Table of elastic constant C11 and mean nearest-neighbour distance for crystals that contain lead

I have now computed elastic constant C11 and mean nearest-neighbour distance for 11 crystals that contain lead with PBE, running GPAW 26.7.0, and the results are collected in the following table.

```
crystal           structure  C11 (GPa)  mean nearest-neighbour distance (Å)
NaPb3            Cu3Au type       44.0                                 3.49
SnPbTe3                 R3m       49.8                                 3.05
CsPbBr3    cubic perovskite       43.0                                 3.25
Li2TlPb             Heusler       38.9                                 3.05
PbS                wurtzite       52.6                                 2.90
CdPb2S3               P-3m1       82.9                                 2.90
HfTiPb2O6             Fm-3m      298.9                                 2.17
ZrPbSeO2             P4/mmm      272.7                                 2.39
Mg2PbO4              spinel      161.5                                 2.10
SnPbTe2              P4/mmm       73.1                                 3.24
Au2Pb           cubic Laves      109.9                                 3.04
```

I see a general tendency for a larger mean nearest-neighbour distance to go with a lower elastic constant C11. The trend does not hold for NaPb3 and Li2TlPb. Although the mean nearest-neighbour distance of NaPb3 is larger (3.49 Å compared with 3.05 Å), its elastic constant C11 of 44.0 GPa is higher than the 38.9 GPa of Li2TlPb.